# Films that contain oxygen: band gap, electron affinity and ionisation energy

The following table gives the band gap, electron affinity and ionisation energy of 9 films that contain oxygen, as calculated with PBEsol in ABINIT.

```
crystal              crystal structure                     film  band gap (eV)  electron affinity (eV)  ionisation energy (eV)
Zn5Cd3Sn2O10(11-20)                  –   8 Å, Sn at the surface          1.352                     4.1                    5.41
InGaZnO4(11-20)                    R3m                    8.3 Å          1.364                     4.8                    6.12
Sc2TeSeO(11-20)                    R3m                    3.7 Å          1.418                     4.2                    5.60
TiO2(001)                            –    7 Å, O at the surface          1.582                     4.7                    6.25
TaAgO3(11-20)                     R-3c                    8.2 Å          1.819                     4.1                    5.87
CaO(001)                             –  14 Å, Ca at the surface          3.075                     1.0                    4.12
ZrHfO4(001)                     P2_1/c                   10.7 Å          3.577                     3.0                    6.60
Lu2O3(0001)                      P-3m1                   11.3 Å          3.676                     2.7                    6.40
HfO2(001)                       P2_1/c                    5.2 Å          4.295                     2.9                    7.18
```

A tendency was apparent for the band gap to be smaller in crystals whose electron affinity was larger. A comparison of TiO2(001) and Zn5Cd3Sn2O10(11-20) gave a contrary result: TiO2(001) had a larger electron affinity (4.7 eV, against 4.1 eV for Zn5Cd3Sn2O10(11-20)), but its band gap was larger (1.582 eV, against 1.352 eV). The tendency was also broken by HfO2(001), whose electron affinity of 2.9 eV was larger than the 1.0 eV of CaO(001), even though its band gap was larger, at 4.295 eV compared with 3.075 eV for CaO(001).